Silicon-doped crystals that contain nitrogen: change in volume per atom, substitution energy and distance to the site's neighbours

For 20 silicon-doped crystals that contain nitrogen we calculated the change in volume per atom, substitution energy and distance to the site's neighbours with SevenNet-0 in SevenNet 0.13.0, and the table collects those values.

```
crystal     crystal structure                                                              defect  change in volume (%)  substitution energy (eV)  mean distance to neighbours (Å)
AlGaIn5N7                 R3m                                          Si-doped, cell of 42 atoms                  2.89                      2.69                            2.525
YScInN3                  I4mm                                          Si-doped, cell of 30 atoms                  5.61                      3.30                            2.596
ScAl5N6                    Cm                                          Si-doped, cell of 36 atoms                  4.18                      5.69                            2.364
Sc3GaN4                  Pmm2                                          Si-doped, cell of 32 atoms                 -1.29                     -1.32                            2.018
Al2Ga3N5                I-4m2                                          Si-doped, cell of 50 atoms                 -0.49                     -1.45                            1.790
ScGaInN3                 P3m1                                          Si-doped, cell of 24 atoms                 -1.18                     -0.28                            2.126
Zr3CN2                   C2/m                                          Si-doped, cell of 24 atoms                  4.19                      3.01                            2.500
Sc2InN3                 P-3m1  Si-doped, +3% biaxial strain in the (0001) plane, cell of 24 atoms                 -2.35                     -0.26                            2.062
Ga4PN3                   P3m1                                          Si-doped, cell of 32 atoms                  0.20                      1.09                            2.350
AlGaAsN                  P3m1                                          Si-doped, cell of 32 atoms                 -0.43                     -0.01                            2.321
AlB5N6                     R3                                          Si-doped, cell of 48 atoms                  4.85                      9.08                            1.957
Al5InN6                  P3m1                                          Si-doped, cell of 48 atoms                 -0.53                      0.22                            1.822
Sc2Al3GaN6               Amm2                                          Si-doped, cell of 24 atoms                 13.92                      5.36                            2.489
Al4PN3                     Pm                                          Si-doped, cell of 32 atoms                  3.35                      4.58                            2.396
Al5GaN6                  P3m1                                          Si-doped, cell of 48 atoms                  3.55                      6.58                            2.292
AlGa2N3                 I-4m2                                          Si-doped, cell of 30 atoms                  0.34                      0.81                            1.798
AlGaIn2N4                P3m1                                          Si-doped, cell of 32 atoms                 -0.67                      0.77                            1.861
Y2Sc3N5                  Immm                                          Si-doped, cell of 30 atoms                  4.38                      5.58                            2.567
Al2GaN3                    Cm                                          Si-doped, cell of 36 atoms                 -0.70                     -1.30                            1.791
AlN                  wurtzite                                          Si-doped, cell of 36 atoms                  4.97                      7.43                            2.299
```

For change in volume per atom, the two ends are Si-doped Sc2Al3GaN6 at 13.92 % and Si-doped Sc2InN3 at -2.35 %. A crystal with a larger change in volume per atom here usually also has a higher substitution energy, though it isn't a strict rule.

Not every crystal fits, though. Si-doped YScInN3 has a change in volume per atom of 5.61 % against 3.55 % for Si-doped Al5GaN6, but its substitution energy, at 3.30 eV, is lower than the 6.58 eV of Si-doped Al5GaN6. We can write down one more exception with Si-doped Al2Ga3N5 and Si-doped Sc2InN3. The change in volume per atom is larger for Si-doped Al2Ga3N5, -0.49 % compared with -2.35 % for Si-doped Sc2InN3. For substitution energy, though, the value of Si-doped Al2Ga3N5, -1.45 eV, is lower than the value of Si-doped Sc2InN3, -0.26 eV. These are neutral defects. Their energies are given for exchanging atoms with the pure elements.